## Computed values: density and mean nearest-neighbour distance of crystals that contain hydrogen

Calculations with PET-OMAD-S in UPET 0.3.1 gave the density and mean nearest-neighbour distance of 10 crystals that contain hydrogen. These values are collected in the table. The mean atomic mass was worked out from the formula. The calculations did not produce it.

```
crystal   structure  density (g/cm³)  mean nearest-neighbour distance (Å)  mean atomic mass (u)
LiH2N          Fddd            1.231                               1.2860                   5.7
Li2HClO        Pnma            1.518                               1.6193                  13.3
SrAl2H2       P-3m1            2.988                               1.9121                  28.7
ZrH2         I4/mmm            5.782                               2.0639                  31.1
YH2Cl        P6/mmm            3.221                               2.2976                  31.6
ScBiH6        Fm-3m            3.227                               1.9878                  32.5
SrCaOsH6      F-43m            5.399                               1.9179                  36.0
Cu2H           C2/m            8.459                               1.8765                  42.7
CaHI       P6_3/mmc            4.334                               2.6277                  56.0
BaHI         P4/nmm            5.324                               2.9392                  88.4
```

The density tends to follow the mean atomic mass. It is mostly higher where the mean atomic mass is higher. Check CaHI and ZrH2 for yourself. CaHI has the higher mean atomic mass (56.0 u, against 31.1 u for ZrH2), yet its density (4.334 g/cm³) is lower than that of ZrH2 (5.782 g/cm³). Density is mean atomic mass divided by volume per atom. CaHI has the higher mean atomic mass. Its volume per atom is also larger, 21.46 Å³ against 8.93 Å³ for ZrH2. The volume difference is large enough to make CaHI the less dense crystal.